What follows is a table of 12 films with (010) faces that contain tin together with their mean nearest-neighbour distance and work function. The values are not measured but calculated, using PBE as implemented in Quantum ESPRESSO.

```
crystal,crystal structure,film,mean nearest-neighbour distance (Å),work function (eV)
Si3Sn3S2O10(010),–,"10 Å, S at the surface",1.91,5.50
Si3Sn3Se2O10(010),–,"10 Å, Se at the surface",1.91,5.20
Ti3Sn3Se2O10(010),–,"10 Å, Se at the surface",2.07,5.51
Sn2SO3(010),–,"12 Å, S at the surface",2.11,5.62
Pt4Si2GeSn(010),–,"12 Å, Sn at the surface",2.44,4.40
GeSn(010),Fmmm,5.5 Å,2.69,4.02
Sn2Pb3S5(010),C2/m,6.3 Å,2.69,3.86
Sn3Te2(010),P2_1/m,8.1 Å,2.91,4.30
InAgSn(010),Cm,6.4 Å,2.98,4.09
Sn5Sb(010),Cm,6.0 Å,3.09,4.05
In4Sn(010),C2/m,5.3 Å,3.10,3.98
Ba2Sn(010),Pnma,8.5 Å,3.42,2.63
```

The work functions range from 2.63 eV for Ba2Sn(010) up to 5.62 eV for Sn2SO3(010). The mean nearest-neighbour distance and the work function tend to run in opposite directions: where the mean nearest-neighbour distance is larger, the work function is mostly smaller. A departure from this tendency is seen for Sn5Sb(010) and Sn2Pb3S5(010). Of the two, Sn5Sb(010) has the larger mean nearest-neighbour distance, 3.09 Å compared with 2.69 Å, whereas its work function, 4.05 eV, is larger than the 3.86 eV of Sn2Pb3S5(010). The tendency is broken as well by Sn2SO3(010) and Si3Sn3Se2O10(010). Of the two, Sn2SO3(010) has the larger mean nearest-neighbour distance (2.11 Å against 1.91 Å), whereas its work function is larger: 5.62 eV for Sn2SO3(010) and 5.20 eV for Si3Sn3Se2O10(010). A mean work function of 5.46 eV is found for the 4 crystals that contain oxygen, and of 3.92 eV for the rest.